**Crystals that contain sulfur: band gap and effective electron mass**

For 9 crystals that contain sulfur we calculated the band gap and effective electron mass with PBE, using SIESTA 5.4.2, and the results are collected in the following table. The calculations start from structures that had already been relaxed with LDA.

```
crystal     structure  band gap (eV)  electron mass (mₑ)
NaAu3S2         Fd-3m          0.400                0.14
NaNbSeS         P-6m2          0.641                0.51
K3NaS2          Fd-3m          1.945                0.32
PbSnS2            R3m          0.742                0.40
HgPbS2            R3m          0.998                0.24
Zn5CdHg2S8         Pm          1.352                0.15
MgPbS2            R3m          1.194                0.53
Zn5Hg3S8           Pm          1.117                0.13
ZnPbS2            R3m          0.582                0.46
```

The band gap does not follow the effective electron mass in any obvious direction for this set. Taking only the 3 crystals that contain mercury, we get a mean effective electron mass of 0.17 mₑ. The other crystals give 0.39 mₑ. MgPbS2 has the largest effective electron mass here, 0.53 mₑ, while Zn5Hg3S8 has the smallest effective electron mass, 0.13 mₑ.